With mBJ in VASP 6.6.1, the minimum direct gaps were calculated for 12 crystals that contain lithium. The table collects the results. Before these calculations, the crystal structures had been relaxed with PBEsol. The column for mean atomic mass comes straight from the formula of each crystal, not from the calculations.

```
crystal,mean atomic mass (u),minimum direct gap (eV)
LiInSe2 (R-3m),69.9,1.87
Li3Bi (P6_3/mmc),57.4,1.65
Li2YBiS4 (C2/m),55.0,2.96
Li2TaNbO6 (P4/m),38.4,3.43
LiCuS2 (Pnnm),33.7,1.09
NaLiNb2O6 (R3),31.2,3.90
NaLiTiMoO6 (R3),27.0,3.05
Li4Ti2SiGeO10 (P-4m2),21.3,4.96
LiPO3 (R-3c),17.2,6.78
Li2Si2O5 (I4_1/a),16.7,8.56
LiF (rock salt),13.0,12.70
LiBO2 (I-42d),12.4,10.41
```

- Of all entries, LiF has the largest minimum direct gap (12.70 eV) and LiCuS2 the smallest (1.09 eV).
- A higher mean atomic mass usually comes with a smaller minimum direct gap in this table, with some exceptions.
- Against this tendency, LiInSe2 has a higher mean atomic mass than LiCuS2 (69.9 u against 33.7 u) but a larger minimum direct gap (1.87 eV against 1.09 eV).

These results say nothing about whether each crystal can be made. A number of them exist only on paper.